The table lists the band gap and density of 9 crystals that contain cadmium. All values were calculated with PBE+D3 in SIESTA.

```
crystal                    band gap (eV)  density (g/cm³)
Zn2CdO3 (Cm)                        0.37              5.9
CdP2 (I4_122)                       0.61              4.3
Zn3CdTe2S2 (Cmm2)                   0.81              5.1
Cd6TeSeS4 (R3)                      0.89              5.1
CdS (wurtzite)                      1.35              4.7
MgCd2Te3 (I-4m2)                    1.37              5.1
Cd2Bi2BrClO4 (Pm)                   2.78              6.7
CdCO3 (R-3c)                        2.79              4.9
CsCdF3 (cubic perovskite)           3.34              5.4
```

In this table, the density says little about the band gap. The density is highest for Cd2Bi2BrClO4 and lowest for CdP2. The values are 6.7 g/cm³ and 4.3 g/cm³. 3 crystals in the table contain oxygen. Their mean density is 5.8 g/cm³, against 5.0 g/cm³ for the rest.